Calculations with HSE06 in VASP gave the band gaps of the 10 crystals that contain indium in this table. The structures had been relaxed beforehand with a different method, PBEsol. The formula alone fixes the mean atomic mass, so it is not a result of the calculations.

```
crystal             mean atomic mass (u)  band gap (eV)
AlInBi2 (R3m)                     139.94          0.000
Ga2In2Bi3P (Pmm2)                 128.38          0.000
AlIn2Sb3 (C222_1)                 103.65          1.050
Al2In3Sb5 (Cm)                    100.72          0.952
LiInTe2 (I-42d)                    94.24          2.307
Al2GaInSb2As2 (Pm)                 78.98          0.810
Ga2In2As3P (Pm)                    78.10          1.030
In3BP4 (P-43m)                     59.90          1.141
YSc2In3N6 (C2)                     50.61          2.710
LiInSn2O6 (Pmm2)                   45.52          2.439
```

Split the table: 4 crystals contain aluminium, with a mean band gap of 0.703 eV. The others average 1.605 eV. Crystals with a higher mean atomic mass mostly have a smaller band gap. The tendency does not hold for AlIn2Sb3 against Al2GaInSb2As2. With a mean atomic mass of 103.65 u against 78.98 u, AlIn2Sb3 still has a band gap of 1.050 eV, which is larger than the 0.810 eV of Al2GaInSb2As2. Another exception follows from LiInTe2 and Ga2In2As3P. Although LiInTe2 has a higher mean atomic mass (94.24 u, against 78.10 u for Ga2In2As3P), its band gap is larger: 2.307 eV against 1.030 eV.